I've put the density and Young's modulus of 10 crystals of four elements into the table below. The figures come from SevenNet-0 calculations run in SevenNet.

| crystal | structure | density (g/cm³) | Young's modulus (GPa) |
|---|---|---|---|
| Zr2VRu3Si3 | Amm2 | 7.47 | 128 |
| Ba2HfTiO6 | P4/mmm | 7.09 | 245 |
| HfSi2GeO8 | C2/m | 6.31 | 337 |
| LiScBi2O7 | C2 | 6.24 | 76 |
| ZrHfTi2Si4 | Pm | 6.09 | 164 |
| GaInBAs3 | P3m1 | 5.34 | 59 |
| TiZnCu2Se4 | I-42m | 5.08 | 40 |
| TiTaNbAl9 | Cm | 4.89 | 74 |
| W2GeSnO10 | Pm | 4.68 | 48 |
| Li2Ga2TeS3 | C2 | 3.46 | 39 |

Zr2VRu3Si3 has the highest density in the table, at 7.47 g/cm³, and Li2Ga2TeS3 the lowest, at 3.46 g/cm³. In most cases a higher density goes with a higher Young's modulus, although there are exceptions.

Take Zr2VRu3Si3 and HfSi2GeO8, which do not fit: the density of Zr2VRu3Si3 is higher (7.47 g/cm³, against 6.31 g/cm³ for HfSi2GeO8), whilst its Young's modulus is lower (128 GPa, against 337 GPa). If you take the 3 crystals that contain silicon, their mean density comes to 6.62 g/cm³, against 5.25 g/cm³ for the remainder. The density hardly differs between HfSi2GeO8 (6.31 g/cm³) and LiScBi2O7 (6.24 g/cm³), whereas the Young's modulus does: 337 GPa for HfSi2GeO8, 76 GPa for LiScBi2O7.